Here are 17 crystals that contain cobalt. For each I give the mean nearest-neighbour distance and density as I calculated them at the CHGNet 0.3.0 level with the chgnet package.

| crystal | structure | mean nearest-neighbour distance (Å) | density (g/cm³) |
|---|---|---|---|
| ZrCoBi | half-Heusler | 2.708 | 9.75 |
| TiCo2Sn | Heusler | 2.633 | 8.40 |
| MnCoNi3Pd3 | P-4m2 | 2.574 | 9.76 |
| FeCoNiPd | P2/m | 2.558 | 9.48 |
| CoNiPt | P3m1 | 2.527 | 13.56 |
| Ga2CoNi | P4/mmm | 2.498 | 8.77 |
| CoNi | Fd-3m | 2.483 | 9.03 |
| FeCo3 | P4/mmm | 2.476 | 8.83 |
| AlCo | CsCl type | 2.472 | 6.14 |
| FeCo3 | P-6m2 | 2.472 | 8.88 |
| Al3CoCu | P3m1 | 2.439 | 4.78 |
| V3Co2RuSi3 | Imm2 | 2.357 | 5.71 |
| La2CoO4 | I4/mmm | 2.232 | 6.50 |
| FeCoP | Pnma | 2.203 | 7.49 |
| Mg2Co3GeO6 | P3m1 | 2.147 | 5.27 |
| CoNi2O3 | P-3m1 | 2.118 | 6.51 |
| ZnCdCo4O8 | F-43m | 1.954 | 6.15 |

As far as I can see, density and mean nearest-neighbour distance tend to rise together here. CoNi2O3 and Al3CoCu don't fit the trend. Although CoNi2O3 has the higher density (6.51 g/cm³ versus 4.78 g/cm³), its mean nearest-neighbour distance is smaller: 2.118 Å against 2.439 Å.